**Crystals of two elements: minimum optical phonon frequency and Poisson's ratio**

The table lists the minimum optical phonon frequency and Poisson's ratio of 14 crystals of two elements. All values were calculated with r2SCAN in GPAW.

```
crystal,structure,min. optical phonon at Γ (cm⁻¹),Poisson's ratio
ScB2,P6/mmm,420,0.1122
LiGa,Fd-3m,179,0.2050
Si5Ge3,P-43m,108,0.2058
Si3Ge,P-4m2,132,0.2092
Li3Pb,Fm-3m,194,0.2250
YGa3,Cu3Au type,88,0.2558
LuGa3,Cu3Au type,101,0.2585
K3Bi,Fm-3m,59,0.2627
ZrZn2,cubic Laves,107,0.2705
InP,wurtzite,54,0.2862
LiCd,Fd-3m,115,0.2999
MgSe,wurtzite,61,0.3447
HgTe,wurtzite,21,0.3487
PdTe,NiAs type,70,0.4156
```

Crystals with a higher Poisson's ratio mostly have a lower minimum optical phonon frequency. One exception is LiCd. It has a higher Poisson's ratio than YGa3 (0.2999 against 0.2558), but a higher minimum optical phonon frequency (115 cm⁻¹ against 88 cm⁻¹). The Poisson's ratio ranges from 0.1122 for ScB2 to 0.4156 for PdTe.